# Values of volume per atom and density for crystals of space group P-3m1 that contain nitrogen

The table lists the volume per atom and density of 10 crystals of space group P-3m1 that contain nitrogen, calculated with PET-OMAD-S in UPET 0.3.1. No calculation is needed for the mean atomic mass, which follows from the formula.

| crystal | mean atomic mass (u) | volume per atom (Å³) | density (g/cm³) |
|---|---|---|---|
| Hf2SN2 | 83.4 | 13.91 | 9.958 |
| Li2ZrN2 | 26.6 | 9.95 | 4.445 |
| Ti8Mo4CN3 | 51.3 | 12.85 | 6.627 |
| MgHg2N2 | 90.7 | 13.88 | 10.848 |
| AlGa2N3 | 34.7 | 9.04 | 6.381 |
| Hf2NbN3 | 82.0 | 11.10 | 12.270 |
| ScGaN2 | 35.7 | 10.29 | 5.759 |
| ScAlN2 | 25.0 | 9.71 | 4.271 |
| Hf5NbN6 | 89.1 | 11.23 | 13.179 |
| W3Mo5N8 | 71.5 | 9.90 | 11.980 |

The mean atomic mass and the volume per atom tend to increase together across the table. An exception is Hf2NbN3: its mean atomic mass is higher than that of Ti8Mo4CN3 (82.0 u against 51.3 u), yet its volume per atom is smaller (11.10 Å³ against 12.85 Å³). Although the mean atomic mass of Hf2SN2 (83.4 u) is close to that of Hf2NbN3 (82.0 u), their volume per atom differs clearly: 13.91 Å³ against 11.10 Å³.